Using the unnamed code at the HSE06 level, we calculated the formation energy and minimum optical phonon frequency of 11 crystals of four elements. The values are listed below.

| crystal | formation energy (eV/atom) | min. optical phonon at Γ (cm⁻¹) |
|---|---|---|
| KSrHf2O6 (P4/mmm) | -2.91 | 42 |
| Y2CdSiO6 (R-3) | -2.84 | 129 |
| Ba2HfSe2S2 (I4/mmm) | -2.11 | 58 |
| TiGeP2O (Cc) | -0.77 | 79 |
| Zr3Al3Cu2Pd (P-62m) | -0.63 | 132 |
| BaAl2AuGe (I4mm) | -0.58 | 84 |
| Zr3Al3NiCu2 (P-62m) | -0.56 | 144 |
| Al2CuAsTe2 (I-4m2) | -0.53 | 57 |
| InNiCuPd (Pmmm) | -0.30 | 105 |
| CuGePS (R3m) | -0.30 | 77 |
| CoCuAgSn (Pmmm) | 0.33 | 74 |

At the top of the range for formation energy is CoCuAgSn, with 0.33 eV/atom. At the bottom is KSrHf2O6, with -2.91 eV/atom. No clear trend links the minimum optical phonon frequency to the formation energy in these results. The 3 crystals that contain oxygen have a mean formation energy of -2.17 eV/atom, compared with -0.58 eV/atom for the others.